Listed are 6 films with (001) faces with their electron affinity, ionisation energy and minimum direct gap, as calculated with PBE in PySCF 2.15.1. The crystal structures were relaxed beforehand with PBEsol.

| crystal | crystal structure | film | electron affinity (eV) | ionisation energy (eV) | minimum direct gap (eV) |
|---|---|---|---|---|---|
| RuSe2(001) | Pa-3 | 8.9 Å | 4.25 | 4.9 | 0.625 |
| SnS2(001) | Fd-3m | 10.3 Å | 5.03 | 5.9 | 0.868 |
| CsI(001) | rock salt | 3.8 Å | 1.34 | 5.2 | 3.904 |
| Ge(001) | diamond | 7.1 Å, H-capped | 3.48 | 5.0 | 1.530 |
| PbS(001) | rock salt | 8.9 Å | 3.38 | 4.3 | 0.951 |
| CaS(001) | rock salt | 11.3 Å | 2.38 | 4.9 | 2.496 |

A larger minimum direct gap tends to go with a smaller electron affinity. Although the minimum direct gap of SnS2(001) is larger than that of RuSe2(001) (0.868 eV against 0.625 eV), its electron affinity is larger (5.03 eV against 4.25 eV). Among these crystals the minimum direct gap is largest for CsI(001) (3.904 eV) and smallest for RuSe2(001) (0.625 eV).